The following table gives the calculated electron affinity and minimum direct gap for each of 7 films with (110) faces. All values were obtained with LDA in VASP.

| crystal | crystal structure | film | electron affinity (eV) | minimum direct gap (eV) |
|---|---|---|---|---|
| ScInN2(110) | P4/mmm | 11.3 Å | 3.92 | 0.693 |
| GaN(110) | – | 8 Å, Ga at the surface | 4.42 | 1.709 |
| SrO(110) | rock salt | 7.2 Å | 1.54 | 1.983 |
| BaPbTe2(110) | – | 10 Å, Pb at the surface | 4.80 | 0.810 |
| HfSiO4(110) | I4_1/amd | 6.9 Å | 3.89 | 4.266 |
| In2SbAs(110) | – | 9 Å, As at the surface | 4.30 | 0.622 |
| CdO(110) | – | 14 Å, Cd at the surface | 5.78 | 0.276 |

A general tendency may be observed here: the larger the minimum direct gap, the smaller, as a rule, the electron affinity. Consider, as a counterexample, GaN(110) and ScInN2(110). The minimum direct gap is 1.709 eV for GaN(110) and 0.693 eV for ScInN2(110), whereas the electron affinity is 4.42 eV and 3.92 eV, so the electron affinity of GaN(110) is larger despite its larger minimum direct gap. A second exception is found in BaPbTe2(110) and In2SbAs(110): BaPbTe2(110) has the larger minimum direct gap (0.810 eV against 0.622 eV), yet its electron affinity of 4.80 eV is larger than that of In2SbAs(110), which is 4.30 eV. Among these crystals, CdO(110) has the largest electron affinity and SrO(110) the smallest.